### Films with (010) faces: surface energy and mean nearest-neighbour distance

The following table gives calculated values for the surface energy and mean nearest-neighbour distance of 10 films with (010) faces. All values come from MACE-MPA-0 calculations performed in MACE 0.3.16.

```
crystal          crystal structure    film  surface energy (J/m²)  mean nearest-neighbour distance (Å)
MgZn3O4(010)                    Cm   8.2 Å                   1.04                               1.9491
Hf4CN(010)                    Cmmm  11.3 Å                   1.96                               2.2047
MnRuP2(010)                 Pmc2_1   6.1 Å                   2.23                               2.2458
Pt3Ge(010)                    C2/m   3.9 Å                   1.48                               2.4227
NiSb2(010)                    Pnnm  12.7 Å                   0.60                               2.5377
Cd4PbS5(010)                  C2/m   7.8 Å                   0.34                               2.5643
TaWSi4(010)                   Cmmm  11.9 Å                   2.03                               2.5937
WMo2(010)                     Fmmm   8.9 Å                   2.92                               2.6852
La2Al2GaAs(010)               Imm2   6.5 Å                   0.84                               2.7384
Ba2Sn(010)                    Pnma   8.5 Å                   0.41                               3.4388
```

The extremes of the surface energy in this set are WMo2(010), at 2.92 J/m², and Cd4PbS5(010), at 0.34 J/m², the former being the highest and the latter the lowest. The values of the surface energy and the mean nearest-neighbour distance vary independently of each other in this table, as far as can be seen.